My calculations with r2SCAN+D4 in the unnamed plane-wave code gave the ionisation energy and band gap of the 17 films that contain oxygen shown in the table.

| crystal | crystal structure | film | ionisation energy (eV) | band gap (eV) |
|---|---|---|---|---|
| Ba2Sr2P2O(100) | I4/mmm | 4.8 Å | 2.29 | 0.94 |
| MgZnO2(110) | P4/mmm | 8.5 Å | 4.59 | 1.89 |
| Th2CeO6(001) | Immm | 5.8 Å | 4.26 | 1.78 |
| Sr3SiO(001) | Pnma | 14.1 Å | 1.78 | 0.24 |
| Ga2O3(11-20) | R-3 | 5.1 Å | 7.53 | 2.86 |
| SrZnO2(010) | Pnma | 5.0 Å | 4.09 | 1.49 |
| MgO(11-20) | wurtzite | 9.9 Å | 5.86 | 3.80 |
| SiO2(101) | P4_12_12 | 8.2 Å | 9.02 | 6.28 |
| Ba2Cu2O3(100) | C2/m | 19.4 Å | 3.46 | 2.11 |
| Al2Ga2SiO8(001) | C2/m | 22.4 Å | 6.83 | 2.45 |
| LaAlO3(11-20) | R-3c | 10.7 Å | 6.45 | 4.26 |
| In2O3(0001) | R-3c | 9.7 Å | 6.54 | 1.97 |
| Li3Al2GaO6(010) | C2/m | 4.3 Å | 5.64 | 3.07 |
| KAg2AsO4(100) | I-42m | 5.9 Å | 5.56 | 1.32 |
| Sr3Al2O6(101) | I4/mmm | 11.0 Å | 4.60 | 2.84 |
| Mg3ZnO4(110) | P4/mmm | 4.2 Å | 4.97 | 2.89 |
| LaBiTeO2(100) | I4mm | 6.1 Å | 4.60 | 0.38 |

There is a rough trend in the table. The crystals with a higher ionisation energy usually also have a larger band gap. I noticed at least one case that does not fit. With 6.54 eV, the ionisation energy of In2O3(0001) is higher than the 4.97 eV of Mg3ZnO4(110), but the band gap of In2O3(0001) is smaller, at 1.97 eV against 2.89 eV. Of all the crystals in the table, SiO2(101) has the largest band gap (6.28 eV) and Sr3SiO(001) the smallest (0.24 eV).